Calculated band gaps are given for 9 crystals that contain sulfur, using rSCAN as implemented in GPAW 26.7.0. The structures used here come from relaxations with HSE06+D3. Mean atomic mass is derived from composition, not from the calculations.

```
crystal      structure  band gap (eV)  mean atomic mass (u)
AlSiPS            P3m1          1.417                    30
AlGePS            P3m1          1.290                    41
Mg2Al2Te2S3      P-3m1          2.647                    50
GaS           P6_3/mmc          2.057                    51
GaS               R-3m          2.120                    51
AlSnPS            P3m1          1.233                    52
MoS2          P6_3/mmc          1.054                    53
Mg2Sc2Te2S3      P-3m1          1.912                    54
Mg2In2Te2S3      P-3m1          1.571                    70
```

Within this table, mean atomic mass gives little indication of band gap. Among the 3 crystals that contain phosphorus, the mean band gap is 1.313 eV. For all others it is 1.893 eV. Among all entries, Mg2Al2Te2S3 has the largest band gap at 2.647 eV, while MoS2 has the smallest at 1.054 eV.